Minimum direct gaps of crystals with the rock-salt structure

We start from a table of 18 crystals with the rock-salt structure. The columns give the minimum direct gaps, which were obtained from HSE06@PBE calculations run in GPAW. Before these calculations, the crystal structures had been relaxed with PBE. Unlike the other columns, the mean atomic mass was not calculated with the method above but worked out from the formula.

| crystal | minimum direct gap (eV) | mean atomic mass (u) |
|---|---|---|
| LiH | 3.985 | 4.0 |
| LiF | 11.043 | 13.0 |
| LiCl | 7.549 | 21.2 |
| CaO | 6.042 | 28.0 |
| KCl | 6.329 | 37.3 |
| GaN | 3.386 | 41.9 |
| RbH | 3.878 | 43.2 |
| LiBr | 6.017 | 43.4 |
| YN | 1.705 | 51.5 |
| NaI | 4.462 | 74.9 |
| MgTe | 2.945 | 76.0 |
| SrSe | 3.765 | 83.3 |
| BaS | 3.279 | 84.7 |
| AgBr | 3.506 | 93.9 |
| RbI | 4.667 | 106.2 |
| BaSe | 3.074 | 108.2 |
| AgI | 3.211 | 117.4 |
| BaTe | 2.716 | 132.5 |

If we sort by minimum direct gap, LiF comes out on top with 11.043 eV and YN ends up last with 1.705 eV. In most rows, the minimum direct gap is smaller when the mean atomic mass is higher. This is a tendency rather than a strict rule. A departure from this is found for RbI and GaN. Although the mean atomic mass of RbI is higher (106.2 u versus 41.9 u), its minimum direct gap is larger (4.667 eV versus 3.386 eV). Now follow one element down its group in the periodic table: BaS 3.279 eV, BaSe 3.074 eV, BaTe 2.716 eV. The minimum direct gap falls at each step. If we pick out the 4 crystals that contain lithium, their mean minimum direct gap is 7.149 eV, compared with 3.783 eV for the remaining ones.